For 7 crystals that contain silicon, the density, effective electron mass and mean nearest-neighbour distance were computed at the LDA level with VASP. The values are given in the table.

| crystal | structure | density (g/cm³) | electron mass (mₑ) | mean nearest-neighbour distance (Å) |
|---|---|---|---|---|
| Hf3Si3N8 | Imm2 | 8.0 | 0.83 | 1.86 |
| SiGeSn2O8 | I-4 | 6.6 | 0.23 | 1.78 |
| YTaSi2O8 | I-4m2 | 5.8 | 1.79 | 1.71 |
| Mg2SiSnN4 | I-4 | 4.4 | 0.28 | 1.87 |
| TiSi3C4 | P3m1 | 3.5 | 0.42 | 1.89 |
| SiGeS4 | I4_1/a | 3.1 | 0.35 | 2.16 |
| FeSiGeO6 | P2 | 2.9 | 1.70 | 1.67 |

We found no systematic connection between the effective electron mass and the density here.